We calculate minimum direct gap and surface energy for 7 films with (11-20) faces that contain nitrogen with PBEsol, using CP2K, and list them below.

| crystal | crystal structure | film | minimum direct gap (eV) | surface energy (J/m²) |
|---|---|---|---|---|
| GaAlN2(11-20) | P3m1 | 9.4 Å | 2.3 | 2.14 |
| AlGa2N3(11-20) | P3m1 | 9.5 Å | 1.9 | 2.10 |
| AlBPN(11-20) | R3m | 7.9 Å | 1.3 | 1.69 |
| AlWN2(11-20) | P3m1 | 5.9 Å | 0.4 | 1.52 |
| Ca2BrN(11-20) | R-3m | 7.3 Å | 1.3 | 0.90 |
| CdGeN2(11-20) | P3m1 | 6.6 Å | 0.3 | 0.76 |
| B2PN(11-20) | R3m | 5.8 Å | 1.1 | 0.30 |

As a rule, where the surface energy is higher, the minimum direct gap is larger too. Exceptions exist, among them AlWN2(11-20) and Ca2BrN(11-20). The surface energy of AlWN2(11-20) is higher (1.52 J/m² versus 0.90 J/m²), while its minimum direct gap is smaller (0.4 eV versus 1.3 eV). Of the crystals listed, 4 contain aluminium. Their mean surface energy is 1.86 J/m², that of the others 0.65 J/m².